The table below lists 9 films with (010) faces that contain silicon with their work function and density of states near the Fermi level. All values were calculated with LDA in SIESTA 5.4.2. All structures used here were first relaxed with PBE.

```
crystal       crystal structure                    film  work function (eV)  DOS within 0.2 eV of the Fermi level (states/eV per atom)
ZrSi(010)                  Pnma                   3.8 Å                 3.8                                                      0.661
NiPtSi2(010)             Pmn2_1                  16.2 Å                 5.0                                                      0.407
SiGeC(010)                 C2/m                   6.9 Å                 4.6                                                      0.259
YVSi2(010)               Pmc2_1                  16.1 Å                 3.0                                                      0.725
WSiGe(010)                    –  8 Å, Ge at the surface                 4.5                                                      0.590
NiIrSi2(010)             Pmc2_1                  11.9 Å                 4.7                                                      0.343
PdPtSi2(010)             Pmc2_1                   6.1 Å                 5.0                                                      0.465
TiSi(010)                  Pnma                   7.3 Å                 4.0                                                      0.698
Zr2SiGe(010)             P2_1/m                   3.9 Å                 3.9                                                      0.738
```

On the whole, a higher density of states near the Fermi level goes with a smaller work function in this table. Expect some exceptions. An example that breaks the pattern: PdPtSi2(010) (density of states near the Fermi level 0.465 states/eV per atom, work function 5.0 eV) and SiGeC(010) (density of states near the Fermi level 0.259 states/eV per atom, work function 4.6 eV). Although the density of states near the Fermi level of PdPtSi2(010) is higher, its work function is larger. The highest density of states near the Fermi level in the table belongs to Zr2SiGe(010) (0.738 states/eV per atom). The lowest density of states near the Fermi level belongs to SiGeC(010) (0.259 states/eV per atom). YVSi2(010) and Zr2SiGe(010) almost match in density of states near the Fermi level, at 0.725 states/eV per atom and 0.738 states/eV per atom, but differ clearly in work function, at 3.0 eV and 3.9 eV.